Using VASP at the PBE level, we calculated the electronic permittivity and shear modulus of 10 crystals that contain magnesium. The results are tabulated below. It should be borne in mind that calculations of this kind leave open whether each crystal can be made, as some exist only on paper.

| crystal | structure | electronic relative permittivity | shear modulus (GPa) |
|---|---|---|---|
| BaMgTi2O6 | Pmm2 | 4.287 | 31.95 |
| MgSiO3 | R32 | 3.264 | 121.16 |
| MgZnO2 | P3m1 | 3.765 | 44.42 |
| Rb2CaMgF6 | Fm-3m | 2.154 | 32.54 |
| MgTlH3 | cubic perovskite | 7.027 | 28.48 |
| Y2MgS4 | P-6m2 | 4.864 | 8.12 |
| MgZn3Se4 | P-43m | 6.552 | 22.81 |
| Mg4TeSe2S | P3m1 | 4.791 | 15.11 |
| MgO | Pm-3n | 2.596 | 34.61 |
| Mg5Te2SeS2 | I-4m2 | 4.886 | 15.24 |

On the whole, the electronic permittivity tends to fall as the shear modulus rises. The tendency does not hold for MgTlH3 and Y2MgS4. The shear modulus is 28.48 GPa for MgTlH3 and 8.12 GPa for Y2MgS4, while the electronic permittivity is 7.027 and 4.864 respectively, so the electronic permittivity of MgTlH3 is higher. A second departure from the trend is found for MgSiO3 and Rb2CaMgF6. Although the shear modulus of MgSiO3 is higher (121.16 GPa compared with 32.54 GPa), its electronic permittivity is higher, at 3.264 against 2.154 for Rb2CaMgF6.